We calculated the mean nearest-neighbour distance, formation energy and density of states near the Fermi level of 12 crystals that contain antimony with PBEsol, running the calculations in VASP 6.6.1. The table gathers the results. Unlike the other values, the mean atomic mass is simply worked out from the formula of each crystal.

| crystal | structure | mean nearest-neighbour distance (Å) | formation energy (eV/atom) | mean atomic mass (u) | DOS within 0.2 eV of the Fermi level (states/eV per atom) |
|---|---|---|---|---|---|
| AlInBSb3 | Cm | 2.4424 | 0.182 | 86.32 | 0.046 |
| GaAg6Sb | Pmm2 | 2.8596 | -0.008 | 104.84 | 0.260 |
| BaCaSb4 | Pm | 3.0884 | -0.683 | 110.74 | 0.275 |
| GaCoCuSb | Pmc2_1 | 2.4356 | -0.074 | 78.49 | 0.336 |
| AlGaSbAs | C2/m | 2.7282 | -0.002 | 73.35 | 0.345 |
| SrPd2SbAs | I4mm | 2.7193 | -0.769 | 99.43 | 0.384 |
| InSbSe3 | R3m | 2.7723 | -0.043 | 94.70 | 0.415 |
| SnSb | I-4m2 | 3.0756 | -0.001 | 120.23 | 0.519 |
| Gd2AuSb4 | P-4m2 | 2.9418 | -0.773 | 142.64 | 0.527 |
| CrSb2 | Pnnm | 2.6546 | 0.105 | 98.51 | 0.551 |
| Ag3Rh3Sb2 | P4mm | 2.7583 | -0.067 | 109.48 | 0.572 |
| NiSb | rock salt | 2.5905 | -0.028 | 90.23 | 0.629 |

Of all the crystals listed, BaCaSb4 has the largest mean nearest-neighbour distance and GaCoCuSb the smallest mean nearest-neighbour distance, with 3.0884 Å and 2.4356 Å. Sort the rows by mean nearest-neighbour distance and the mean atomic mass mostly climbs along with it, so a larger mean nearest-neighbour distance usually means a higher mean atomic mass. Not every pair follows this rule. AlGaSbAs has a larger mean nearest-neighbour distance than NiSb (2.7282 Å against 2.5905 Å), yet its mean atomic mass is lower: 73.35 u against 90.23 u.